Minimum direct gaps across crystals of space group R3m

Here are the minimum direct gaps of 9 crystals of space group R3m, as obtained from r2SCAN calculations with VASP. The crystal structures were relaxed with PBE beforehand, and these calculations use those geometries. Unlike the other columns, the mean atomic mass comes from the formula, not from the calculations.

| crystal | mean atomic mass (u) | minimum direct gap (eV) |
|---|---|---|
| Sn2Pb3SeS4 | 106.62 | 0.294 |
| Al2Ga2InAs5 | 68.28 | 0.567 |
| Ca2TiSnO6 | 34.27 | 3.521 |
| GeSn4Te4Se | 113.68 | 0.454 |
| B2PN | 16.65 | 1.528 |
| Mg2AsBr | 50.86 | 0.532 |
| Al2In2BN5 | 36.44 | 1.009 |
| Al3GaAs3P | 50.80 | 1.557 |
| ZnCdTe2 | 108.25 | 1.104 |

The mean atomic mass and the minimum direct gap tend to move in opposite directions in this table. Compare ZnCdTe2 with Mg2AsBr: at 108.25 u against 50.86 u, the mean atomic mass of ZnCdTe2 is higher, while its minimum direct gap of 1.104 eV is larger than the 0.532 eV of Mg2AsBr. Sn2Pb3SeS4 sits at the low end with a minimum direct gap of 0.294 eV, and Ca2TiSnO6 at the high end with 3.521 eV.